Films that contain platinum: maximum atomic spin moment and mean nearest-neighbour distance

Using PBEsol in VASP 6.6.1, the maximum atomic spin moment and mean nearest-neighbour distance were calculated for 8 films that contain platinum, and the results are tabulated below.

| crystal | crystal structure | film | max. spin moment of an atom (μB) | mean nearest-neighbour distance (Å) |
|---|---|---|---|---|
| Co2CuPt(110) | Pmmm | 4.2 Å | 1.8 | 2.45 |
| Fe3Pt(111) | Cu3Au type | 10.6 Å | 2.8 | 2.58 |
| CoPtO2(11-20) | R-3m | 7.0 Å | 1.5 | 1.89 |
| MnPtSb(110) | half-Heusler | 4.3 Å | 3.9 | 2.54 |
| FeNi2Pt(110) | Pmmm | 6.3 Å | 3.0 | 2.48 |
| FePt2Mo(110) | P4/mmm | 5.7 Å | 3.1 | 2.65 |
| VPtSi(110) | half-Heusler | 4.1 Å | 1.0 | 2.39 |
| Fe3Ni5Pt2(101) | – | 10 Å, Pt at the surface | 2.7 | 2.46 |

Where the maximum atomic spin moment is larger, the mean nearest-neighbour distance is mostly larger too. For CoPtO2(11-20) and VPtSi(110) the order is different: CoPtO2(11-20) has the larger maximum atomic spin moment (1.5 μB versus 1.0 μB), while its mean nearest-neighbour distance (1.89 Å) is smaller than that of VPtSi(110) (2.39 Å).